Below are the density of states near the Fermi level, density and volume per atom of 7 crystals that contain niobium. All values come from calculations with TPSS in VASP 6.6.1.

| crystal | DOS within 0.2 eV of the Fermi level (states/eV per atom) | density (g/cm³) | volume per atom (Å³) |
|---|---|---|---|
| NbB2 (P6/mmm) | 0.341 | 6.81 | 9.308 |
| NbN (WC type) | 0.101 | 8.13 | 10.918 |
| ZrNb2WN4 (P3m1) | 0.410 | 9.76 | 10.988 |
| TaNbC2 (P4/mmm) | 0.340 | 10.92 | 11.323 |
| NbCrSi (P-62m) | 0.529 | 6.93 | 13.810 |
| Nb2C (CdI2 type) | 0.420 | 7.69 | 14.239 |
| Nb3Pt (Pm-3n) | 1.316 | 11.27 | 17.448 |

Crystals with a larger volume per atom tend to have a higher density of states near the Fermi level as well, though not without exception. Compare NbN with NbB2: the volume per atom is larger for NbN (10.918 Å³) than for NbB2 (9.308 Å³), while the density of states near the Fermi level of NbN (0.101 states/eV per atom) is lower than that of NbB2 (0.341 states/eV per atom). This is an exception to the tendency. Of the crystals in the table, Nb3Pt has the largest volume per atom (17.448 Å³) and NbB2 has the smallest volume per atom (9.308 Å³).